## Values of density of states near the Fermi level and work function in films with (110) faces

Below you will find 16 films with (110) faces, each with its density of states near the Fermi level and work function as calculated in GPAW with PBEsol. The structures were not relaxed with the same method. That step had been done with PBE beforehand.

| crystal | crystal structure | film | DOS within 0.2 eV of the Fermi level (states/eV per atom) | work function (eV) |
|---|---|---|---|---|
| Al2PtRh(110) | P4/mmm | 4.4 Å | 0.5 | 4.958 |
| GaCo(110) | – | 12 Å, Ga at the surface | 0.6 | 4.920 |
| AlPd(110) | CsCl type | 8.7 Å | 0.4 | 4.868 |
| AlRu(110) | CsCl type | 10.6 Å | 1.0 | 4.814 |
| Mo(110) | bcc | 6.7 Å | 1.0 | 4.782 |
| TiCoAuMo(110) | P4mm | 9.0 Å | 1.2 | 4.681 |
| HfTiSi4(110) | F222 | 8.5 Å | 0.6 | 4.139 |
| TaC(110) | rock salt | 9.5 Å | 0.4 | 4.066 |
| Li2PtSb(110) | F-43m | 9.0 Å | 0.3 | 4.062 |
| TaVC2(110) | P4/mmm | 10.9 Å | 0.5 | 4.030 |
| ZrAlRh2(110) | – | 8 Å, Zr at the surface | 0.6 | 4.028 |
| CoCu2(110) | fluorite | 7.8 Å | 1.6 | 4.017 |
| In(110) | – | 15 Å, In at the surface | 0.4 | 3.943 |
| LiMg2Ag(110) | Heusler | 7.1 Å | 0.5 | 3.819 |
| TiTaC2(110) | P4/mmm | 6.6 Å | 0.3 | 3.796 |
| Li2Mg2Sc(110) | – | 9 Å, Sc at the surface | 1.0 | 3.335 |

Al2PtRh(110) has the largest work function in the table, at 4.958 eV. The smallest work function belongs to Li2Mg2Sc(110), at 3.335 eV. The density of states near the Fermi level does not follow the work function in any obvious way in this set. The work function is almost identical for TaVC2(110) and CoCu2(110), at 4.030 eV and 4.017 eV. Their density of states near the Fermi level is not: 0.5 states/eV per atom for TaVC2(110) and 1.6 states/eV per atom for CoCu2(110).